## Calculated transverse speed of sound, Young's modulus, density and Poisson's ratio of crystals that contain selenium

For 9 crystals that contain selenium, the transverse speed of sound, Young's modulus, density and Poisson's ratio were calculated with LDA using SIESTA. The results are tabulated below. LDA usually gives volumes slightly smaller than measured, and so densities slightly too high.

| crystal | structure | transverse speed of sound (km/s) | Young's modulus (GPa) | density (g/cm³) | Poisson's ratio |
|---|---|---|---|---|---|
| ZnCd2Se3 | P3m1 | 1.670 | 45 | 5.8 | 0.388 |
| Mg3Te2Se | I-4m2 | 1.897 | 36 | 3.7 | 0.357 |
| Mg3Te2Se | P3m1 | 1.904 | 36 | 3.7 | 0.356 |
| MgZnSe2 | P3m1 | 2.052 | 49 | 4.3 | 0.362 |
| HfSe2 | Pa-3 | 2.065 | 95 | 8.3 | 0.351 |
| MgPbTeSe | R3m | 2.069 | 75 | 6.8 | 0.278 |
| Pb3SeS2 | P-3m1 | 2.073 | 88 | 8.0 | 0.266 |
| WSe3 | P6/mmm | 2.433 | 83 | 5.5 | 0.280 |
| Al2CuAsSe2 | I-4m2 | 2.648 | 84 | 4.5 | 0.322 |

The density mostly rose with the Young's modulus across the table. Al2CuAsSe2 (Young's modulus 84 GPa, density 4.5 g/cm³) and ZnCd2Se3 (Young's modulus 45 GPa, density 5.8 g/cm³) did not fit: the crystal with the higher Young's modulus had the lower density. The 4 crystals that contain magnesium had a mean density of 4.6 g/cm³. The others had a mean of 6.4 g/cm³.